### Calculated density, formation energy and maximum zone-centre phonon frequency without LO shift for crystals that contain titanium

For 7 crystals that contain titanium, the density, formation energy and maximum zone-centre phonon frequency without LO shift were calculated with SevenNet-0, using SevenNet 0.13.0. The results are given in the following table. These results say nothing about whether every crystal listed can be synthesised. Several exist only on paper.

| crystal | density (g/cm³) | formation energy (eV/atom) | max. phonon at Γ, no LO shift (cm⁻¹) |
|---|---|---|---|
| TiSi2SnO8 (Immm) | 4.99 | -2.4115 | 854 |
| KYTi2O6 (Amm2) | 4.37 | -3.0313 | 722 |
| TiSnPb2Se6 (Pmm2) | 5.82 | -0.5763 | 382 |
| TiC (rock salt) | 4.88 | -0.9270 | 358 |
| TiMoN2 (R-3m) | 7.43 | -1.0682 | 590 |
| TiCu2Ag (F-43m) | 8.01 | 0.0460 | 181 |
| TiNbGe4 (F222) | 7.27 | -0.4268 | 220 |

The data indicate that a lower formation energy is usually found alongside a higher maximum zone-centre phonon frequency without LO shift. An exception is found in TiSi2SnO8 and KYTi2O6: the maximum zone-centre phonon frequency without LO shift of TiSi2SnO8 is higher (854 cm⁻¹ against 722 cm⁻¹), but its formation energy of -2.4115 eV/atom is higher than the -3.0313 eV/atom of KYTi2O6. The highest maximum zone-centre phonon frequency without LO shift in the table is that of TiSi2SnO8, at 854 cm⁻¹, and the lowest is that of TiCu2Ag, at 181 cm⁻¹.